## Calculated shear modulus, bulk modulus and band gap for crystals of space group P-43m

We calculate the shear modulus, bulk modulus and band gap of 6 crystals of space group P-43m with PBE+D4, running CP2K, and collect the results in this table. The calculations do not produce the mean atomic mass. We compute it from the formula.

| crystal | shear modulus (GPa) | bulk modulus (GPa) | mean atomic mass (u) | band gap (eV) |
|---|---|---|---|---|
| Al3BN4 | 151.48 | 223.8 | 18.47 | 3.37 |
| Al3BAs4 | 50.85 | 81.4 | 48.93 | 0.59 |
| NaCaIn3P4 | 17.95 | 50.9 | 59.05 | 0.59 |
| NaSrIn3P4 | 11.66 | 47.4 | 64.33 | 0.34 |
| Cd4SeS3 | 14.85 | 55.2 | 78.10 | 0.89 |
| Cd4Se3S | 14.01 | 51.0 | 89.83 | 0.64 |

The table's highest shear modulus belongs to Al3BN4 (151.48 GPa), its lowest to NaSrIn3P4 (11.66 GPa). A higher mean atomic mass generally goes with a lower shear modulus in this table. Cd4SeS3 and NaSrIn3P4 run against this tendency: Cd4SeS3 has the higher mean atomic mass (78.10 u against 64.33 u), yet its shear modulus is higher (14.85 GPa against 11.66 GPa).

Measured band gaps are usually larger than those that PBE+D4 gives.